### Band gaps computed for a set of crystals that contain mercury

We ran HSE06@PBE calculations in GPAW on 9 crystals that contain mercury and collected their band gaps in the table below. The atomic positions and cell shapes used here were obtained earlier with PBE+D3(BJ). We list the mean atomic mass for reference only, since it comes from the formula and not from the calculations.

| crystal | structure | mean atomic mass (u) | band gap (eV) |
|---|---|---|---|
| HgPbTe2 | R3m | 165.75 | 0.73 |
| CdHg3I5Br3 | Pmm2 | 132.37 | 2.05 |
| Hg6Si2O7 | C2/m | 91.45 | 2.08 |
| CdHg3I3Br5 | Pmm2 | 124.53 | 2.12 |
| HgO | P3_221 | 108.29 | 2.18 |
| HgO | P3_121 | 108.29 | 2.19 |
| CdHg3Br8 | P-42m | 112.78 | 2.58 |
| HgSO4 | Pmn2_1 | 49.44 | 3.18 |
| Hg3Bi2S2Cl8 | C2/m | 91.16 | 3.98 |

- On the whole, the mean atomic mass goes down as the band gap goes up. Expect some exceptions.
- An exception to watch for is CdHg3Br8. Its band gap of 2.58 eV is above the 2.08 eV of Hg6Si2O7, and still its mean atomic mass (112.78 u) is higher than that of Hg6Si2O7 (91.45 u).
- Of all the entries, Hg3Bi2S2Cl8 has the largest band gap, at 3.98 eV, and HgPbTe2 has the smallest, at 0.73 eV.